Calculated band gaps, crystals of space group I4_1/a

The following table holds band gaps of 8 crystals of space group I4_1/a, as computed with PBE in GPAW. We take structures that were relaxed beforehand with PBEsol, not with the method of these calculations. The column of mean atomic mass comes from the chemical formula alone.

```
crystal  mean atomic mass (u)  band gap (eV)
VAlO4                    23.7          1.872
CaMoO4                   33.3          3.335
VInO4                    38.3          1.651
GeSnO4                   42.6          1.289
CaWO4                    48.0          4.108
HfTiO4                   48.4          3.263
HfSnO4                   60.2          3.161
MoPbO4                   61.2          2.476
```

We find no clear link between the mean atomic mass and the band gap for these crystals. The band gap spans from 1.289 eV for GeSnO4 to 4.108 eV for CaWO4.